## Sheets that contain tellurium: interlayer binding energy and mean nearest-neighbour distance

For 8 sheets that contain tellurium, the interlayer binding energy and mean nearest-neighbour distance were computed at the LDA level in CP2K 2026.2 and are listed here.

```
crystal	form	binding energy of the two layers (J/m²)	mean nearest-neighbour distance (Å)
TiTeSe	parallel, Se over Te	0.136	2.580
MoTeSe	turned 180°, Te over Se	0.124	2.583
Sc2GeTe2Se2	turned 180°, Se over Te	0.126	2.679
MoTe2	parallel, Te over Te	0.104	2.706
TiTe2	parallel, Te over a deeper Te	0.309	2.728
InTe	turned 180°, Te over Te	0.069	2.781
BiSbTeSe2	turned 180°, Se over Se	0.108	2.880
GeBi2Te4	parallel, Te over a deeper Te	0.285	2.996
```

The mean nearest-neighbour distance ranged from 2.580 Å for TiTeSe to 2.996 Å for GeBi2Te4. In this table, the mean nearest-neighbour distance and the interlayer binding energy showed no clear relation to each other.